We calculated the distance to the site's neighbours and change in volume per atom of 11 germanium-doped crystals that contain carbon with PBEsol in VASP 6.6.1. The table gives the values.

```json
[
  {"crystal": "C", "crystal structure": "diamond", "defect": "Ge-doped, cell of 54 atoms", "mean distance to neighbours (Å)": 1.77, "change in volume (%)": 3.7},
  {"crystal": "Si3C5", "crystal structure": "P-43m", "defect": "Ge-doped, cell of 64 atoms", "mean distance to neighbours (Å)": 1.92, "change in volume (%)": 2.5},
  {"crystal": "TaSi4C5", "crystal structure": "P3m1", "defect": "Ge-doped, cell of 40 atoms", "mean distance to neighbours (Å)": 1.96, "change in volume (%)": 0.7},
  {"crystal": "Si4SnC5", "crystal structure": "Cm", "defect": "Ge-doped, cell of 30 atoms", "mean distance to neighbours (Å)": 1.98, "change in volume (%)": 0.9},
  {"crystal": "Si5SnC6", "crystal structure": "Cm", "defect": "Ge-doped, cell of 36 atoms", "mean distance to neighbours (Å)": 2.00, "change in volume (%)": 0.7},
  {"crystal": "Si7C", "crystal structure": "P-43m", "defect": "Ge-doped, cell of 32 atoms", "mean distance to neighbours (Å)": 2.11, "change in volume (%)": 0.5},
  {"crystal": "SiC", "crystal structure": "wurtzite", "defect": "Ge-doped, cell of 36 atoms", "mean distance to neighbours (Å)": 2.18, "change in volume (%)": 4.5},
  {"crystal": "TiMo3C2N2", "crystal structure": "P-3m1", "defect": "Ge-doped, cell of 32 atoms", "mean distance to neighbours (Å)": 2.35, "change in volume (%)": 3.6},
  {"crystal": "ZrTa4C5", "crystal structure": "I4/m", "defect": "Ge-doped, cell of 30 atoms", "mean distance to neighbours (Å)": 2.44, "change in volume (%)": 3.6},
  {"crystal": "Sr2Sc2As2C", "crystal structure": "P-6m2", "defect": "Ge-doped, cell of 28 atoms", "mean distance to neighbours (Å)": 2.70, "change in volume (%)": 4.9},
  {"crystal": "Y3TlC", "crystal structure": "Pm-3m", "defect": "Ge-doped, cell of 40 atoms", "mean distance to neighbours (Å)": 3.41, "change in volume (%)": -0.8}
]
```

Within this set, knowing the change in volume per atom of a crystal said little about its distance to the site's neighbours. In this set, the change in volume per atom was largest for Ge-doped Sr2Sc2As2C, with 4.9 %, and smallest for Ge-doped Y3TlC, with -0.8 %.